The effective electron mass, Young's modulus and Poisson's ratio of crystals of two elements

The effective electron mass, Young's modulus and Poisson's ratio of 9 crystals of two elements are shown below. They were computed with VASP 6.6.1 at the r2SCAN+rVV10 level.

| crystal | electron mass (mₑ) | Young's modulus (GPa) | Poisson's ratio |
|---|---|---|---|
| CO2 (rutile) | 0.71 | 16 | 0.290 |
| CO2 (Cmce) | 0.71 | 17 | 0.282 |
| BeCl2 (Ibam) | 0.60 | 22 | 0.244 |
| SnSe2 (CdI2 type) | 0.32 | 49 | 0.247 |
| AlSb (zinc blende) | 0.30 | 81 | 0.265 |
| BAs (P-6m2) | 0.35 | 99 | 0.235 |
| Si7Sn (I-42m) | 0.26 | 148 | 0.225 |
| SiGe (zinc blende) | 0.26 | 154 | 0.209 |
| Si3Ge (P-4m2) | 0.29 | 160 | 0.215 |

Averaged over the 3 crystals that contain silicon, the effective electron mass is 0.27 mₑ. Averaged over the others, it is 0.50 mₑ. The Young's modulus and the effective electron mass tend to move in opposite directions. A higher Young's modulus usually goes with a smaller effective electron mass. Compare Si3Ge and Si7Sn. The Young's modulus is 160 GPa for Si3Ge and 148 GPa for Si7Sn. The effective electron mass is 0.29 mₑ for Si3Ge and 0.26 mₑ for Si7Sn. So Si3Ge has the higher Young's modulus but the larger effective electron mass.